### The density, bulk modulus and volume per atom of crystals of two elements

For 11 crystals of two elements, the density, bulk modulus and volume per atom were calculated with r2SCAN in the unnamed plane-wave code. The values are collected in the following table.

\begin{tabular}{lrrr}
\hline
crystal & density (g/cm³) & bulk modulus (GPa) & volume per atom (Å³) \\
\hline
NaBr (rock salt) & 3.25 & 23 & 26.30 \\
GeO2 (rutile) & 6.22 & 244 & 9.32 \\
Ti3Al (P-6m2) & 4.16 & 117 & 17.02 \\
MoP (P-6m2) & 7.31 & 226 & 14.42 \\
K2S (antifluorite) & 1.80 & 20 & 33.96 \\
Nb2O5 (C2/m) & 4.50 & 153 & 14.02 \\
GaAs (P4/mmm) & 6.45 & 72 & 18.63 \\
NiSb (NiAs type) & 8.75 & 124 & 17.13 \\
ZnF2 (rutile) & 4.96 & 116 & 11.53 \\
Be2C (antifluorite) & 2.47 & 210 & 6.72 \\
TiCo (CsCl type) & 6.65 & 193 & 13.33 \\
\hline
\end{tabular}

The bulk modulus ranges from 20 GPa for K2S to 244 GPa for GeO2. Crystals with a larger volume per atom tend to have a lower bulk modulus. One counterexample is MoP, whose volume per atom of 14.42 Å³ is larger than that of ZnF2 (11.53 Å³). Its bulk modulus of 226 GPa is nevertheless higher than the 116 GPa found for ZnF2.